## Crystals that contain titanium: elastic constant C44 and Young's modulus

The elastic constant C44 and Young's modulus given here for 9 crystals that contain titanium came from PET-OMat-S+D3(BJ) calculations run in UPET 0.3.1. No calculation was needed for the mean atomic mass, which followed from the formula.

| crystal | structure | C44 (GPa) | Young's modulus (GPa) | mean atomic mass (u) |
|---|---|---|---|---|
| SrTiO3 | cubic perovskite | 110.73 | 279 | 36.7 |
| Ti2BrN2Cl | R3m | 2.00 | 45 | 39.9 |
| Ti2AlNi2P | R3m | 87.58 | 216 | 45.2 |
| Ti2GaNi2P | R3m | 80.70 | 210 | 52.3 |
| HfTiS4 | P-3m1 | 15.87 | 71 | 59.1 |
| Ti2InNi2P | R3m | 74.19 | 171 | 59.8 |
| TiSnSe2S2 | P3m1 | 5.28 | 44 | 64.8 |
| ZrTiCo2As2 | P-4m2 | 88.27 | 234 | 67.8 |
| TiSn2Se3S3 | P3m1 | 10.67 | 53 | 68.7 |

Of all entries, SrTiO3 had the highest elastic constant C44, at 110.73 GPa, and Ti2BrN2Cl the lowest, at 2.00 GPa. A higher Young's modulus tended to go with a higher elastic constant C44 in this table. An example that did not follow was Ti2BrN2Cl against TiSnSe2S2. The Young's modulus was 45 GPa for Ti2BrN2Cl and 44 GPa for TiSnSe2S2, yet the elastic constant C44 of Ti2BrN2Cl (2.00 GPa) was lower than that of TiSnSe2S2 (5.28 GPa). Along Ti2AlNi2P 87.58 GPa, Ti2GaNi2P 80.70 GPa, Ti2InNi2P 74.19 GPa, one element moved down its group while the others stayed the same, and each step lowered the elastic constant C44.